Computed band gaps of selected crystals that contain tantalum

Table contents: band gaps of 12 crystals that contain tantalum, from B3LYP calculations performed with VASP 6.6.1. Geometries were taken from a preceding PBEsol relaxation. The mean atomic mass is not a calculated quantity. It follows directly from the chemical formula.

| crystal | mean atomic mass (u) | band gap (eV) |
|---|---|---|
| TaVS5 (P2_1/m) | 56.03 | 1.8 |
| Ba2ScTaO6 (Pmm2) | 59.66 | 2.8 |
| TaNbO4F2 (Pmmm) | 46.98 | 2.9 |
| TaNbO4F2 (Pmma) | 46.98 | 2.9 |
| TaNbO5 (I4mm) | 50.55 | 3.0 |
| TaVO5 (P2_1/m) | 44.56 | 3.3 |
| Ta3Al3N8 (Pm) | 52.56 | 3.5 |
| TaSbO5 (I4mm) | 54.67 | 4.0 |
| Sc2TaNbO8 (Immm) | 40.98 | 4.0 |
| ScTaO4 (Cmmm) | 48.32 | 4.4 |
| Ta2O5 (Pbam) | 63.13 | 4.8 |
| YScTaNbO8 (P2) | 44.64 | 5.5 |

The data give no consistent trend linking mean atomic mass to band gap. Among the listed crystals, band gap is largest for YScTaNbO8 (5.5 eV) and smallest for TaVS5 (1.8 eV). The 4 crystals that contain scandium have a mean band gap of 4.2 eV, against 3.3 eV for the remainder.

Calculations of this type do not determine synthesisability. Several of the crystals considered may exist only on paper.